## Density and shear modulus of crystals of three elements

For 18 crystals of three elements I ran PET-MAD-S 1.6 calculations in UPET to get the density and shear modulus. The values are in the table.

\begin{tabular}{lrr}
\hline
crystal & density (g/cm³) & shear modulus (GPa) \\
\hline
NbIrRu2 (P4/mmm) & 13.8 & 129 \\
TaNbC2 (Pm) & 11.0 & 127 \\
RuWO4 (P-42\_1m) & 8.9 & 98 \\
Al4RhRu3 (Im-3m) & 8.1 & 115 \\
ScHfB2 (Pmc2\_1) & 7.8 & 101 \\
TiTa2Si6 (C222) & 7.6 & 134 \\
BaSrIn6 (Fm-3m) & 6.4 & 20 \\
Zr3HfSi8 (C222) & 5.7 & 85 \\
Ti2SiGe (Pmmm) & 5.4 & 33 \\
Ga6SbAs5 (P31m) & 5.3 & 39 \\
SiGeSn6 (P-4m2) & 5.3 & 22 \\
Cd4TeS3 (P3m1) & 5.1 & 16 \\
ZnRuP2 (R3m) & 5.1 & 7 \\
SrAgSi3 (I4mm) & 4.7 & 31 \\
Na3LiI4 (R-3m) & 3.8 & 11 \\
Al5As2P3 (R3m) & 2.9 & 44 \\
Ca3NF3 (Pm-3m) & 2.9 & 58 \\
CaBeS4 (P2\_1/c) & 2.6 & 26 \\
\hline
\end{tabular}

NbIrRu2 has the highest density in the table (13.8 g/cm³), and CaBeS4 has the lowest density (2.6 g/cm³). The shear modulus and the density tend to rise together in this table, although a few rows break the pattern. One exception is Ca3NF3: its shear modulus is higher than that of BaSrIn6 (58 GPa against 20 GPa), yet its density is lower (2.9 g/cm³ against 6.4 g/cm³).